The table below lists the calculated net spin moment per atom and volume per atom of 9 crystals of space group Cmmm, obtained with PBE in SIESTA.

| crystal | net moment per atom (μB) | volume per atom (Å³) |
|---|---|---|
| TiV3O8 | 0.2 | 10.162 |
| Fe2CoNi | 1.9 | 11.379 |
| TiTa2NbO8 | 0.1 | 11.747 |
| Fe2CoPt | 1.9 | 12.904 |
| Fe2CoPd | 1.9 | 12.707 |
| KLaCrO4 | 0.3 | 13.458 |
| NbV3O8 | 0.3 | 10.540 |
| TiMnO4 | 0.5 | 10.080 |
| NbMnO4 | 0.7 | 11.588 |

The mean net spin moment per atom is 0.3 μB among the 6 crystals that contain oxygen and 1.9 μB among the rest. We find no consistent pattern linking the net spin moment per atom to the volume per atom in this table.